# Table of maximum shift of a host atom and defect formation energy for carbon interstitials in crystals that contain tungsten

The table lists the maximum shift of a host atom and defect formation energy of 9 carbon interstitials in crystals that contain tungsten, all calculated with MACE-MPA-0 in MACE 0.3.16.

| crystal | crystal structure | defect | max. shift of a host atom (Å) | defect formation energy (eV) |
|---|---|---|---|---|
| Ti7WC4 | R3m | C interstitial, cell of 25 atoms | 0.07 | -1.85 |
| WP | WC type | C interstitial, cell of 37 atoms | 0.14 | 3.26 |
| NbAl6W | C2/m | C interstitial, cell of 25 atoms | 0.16 | 1.77 |
| TiAl6W | P4/mmm | C interstitial, cell of 33 atoms | 0.18 | 1.16 |
| WMo3N2 | Pmm2 | C interstitial, cell of 25 atoms | 0.18 | 0.18 |
| W3MoSi8 | P2/m | C interstitial, cell of 25 atoms | 0.20 | 3.88 |
| TiAlWC | P-3m1 | C interstitial, cell of 33 atoms | 0.20 | 0.81 |
| TaWMoN3 | P3m1 | C interstitial, cell of 25 atoms | 0.64 | 4.31 |
| WN | WC type | C interstitial, cell of 37 atoms | 0.65 | 4.70 |

The maximum shift of a host atom and the defect formation energy broadly go together: crystals whose maximum shift of a host atom is larger mostly have a higher defect formation energy. An exception is the C interstitial in TiAlWC: its maximum shift of a host atom is larger than that of the C interstitial in WP (0.20 Å against 0.14 Å), yet its defect formation energy is lower (0.81 eV against 3.26 eV). The defects considered carry no charge. Their energies are stated for atoms exchanged with the pure elements.